# Calculated maximum atomic spin moment and density of states near the Fermi level for point defects in crystals that contain tantalum

Let's start with the table. It holds the maximum atomic spin moment and density of states near the Fermi level of 6 point defects in crystals that contain tantalum, all computed with PBE in GPAW 26.7.0.

```
crystal    crystal structure                                      defect  max. spin moment of an atom (μB)  DOS within 0.4 eV of the Fermi level (states/eV per atom)
Ba2TaFeO6             P4/mmm  O vacancy (next to 2 Ta), cell of 29 atoms                               3.5                                                      0.220
TaFeNiPt                P4mm                                      25% Pd                               2.9                                                      0.963
Ta3AlC2             P6_3/mmc                                    16.7% Fe                               2.8                                                      0.313
Ta2NbC3                 Immm                                      10% Mn                               2.6                                                      0.368
TiTaV2C4                P2/c                                    12.5% Cr                               1.4                                                      0.429
TaCo2            cubic Laves                                      25% Mo                               0.4                                                      1.536
```

The density of states near the Fermi level and the maximum atomic spin moment mostly pull in opposite directions here. Where the density of states near the Fermi level is higher, the maximum atomic spin moment is usually smaller. One pair that breaks the pattern is TaFeNiPt with 25% Pd and Ta2NbC3 with 10% Mn. The density of states near the Fermi level of TaFeNiPt with 25% Pd is 0.963 states/eV per atom and that of Ta2NbC3 with 10% Mn is 0.368 states/eV per atom, yet the maximum atomic spin moment of TaFeNiPt with 25% Pd, 2.9 μB, is larger than the 2.6 μB of Ta2NbC3 with 10% Mn. A quick split helps here: the 3 crystals that contain carbon come to 0.370 states/eV per atom in mean density of states near the Fermi level, the others to 0.906 states/eV per atom.